# Calculated bulk modulus and longitudinal speed of sound for crystals that contain gallium

Calculations with MACE-MPA-0, performed in MACE 0.3.16, provide the bulk modulus and longitudinal speed of sound of the 13 crystals that contain gallium tabulated below. The mean atomic mass in the table is not a calculated result but follows directly from the chemical formula.

```
crystal       structure  bulk modulus (GPa)  mean atomic mass (u)  longitudinal speed of sound (km/s)
GaIn4Sb3As2         R3m                45.5                104.41                                3.65
AlGa2InSb4          R3m                47.1                 96.04                                3.90
Al5Ga3Au4         P-42m                90.8                 94.33                                4.00
Al2GaInSb4           Cm                47.8                 90.69                                4.04
Ga3In2As5          Imm2                55.9                 81.34                                4.16
Mn2GaTlNi4         R-3m               126.6                 77.34                                4.32
GaIn5As3P3           Cm                62.0                 80.13                                4.44
Zn2GaAgS4          Ama2                61.8                 54.57                                4.60
LuGaO3               R3               135.4                 58.54                                5.25
Sc2AlGaCd2O8         Pm               143.7                 38.53                                6.20
LaYGa2O6         P4/mmm               187.2                 46.33                                6.88
Al4GaAsP4            Cm                91.6                 37.65                                7.11
YAl2Ga5O12           R3               189.6                 34.17                                7.32
```

The longitudinal speed of sound and the mean atomic mass show a broad tendency to run in opposite directions. Crystals with a higher longitudinal speed of sound mostly have a lower mean atomic mass. A counterexample is provided by GaIn5As3P3 and Mn2GaTlNi4. The former has the higher longitudinal speed of sound, 4.44 km/s as opposed to 4.32 km/s, but the higher mean atomic mass, 80.13 u as opposed to 77.34 u.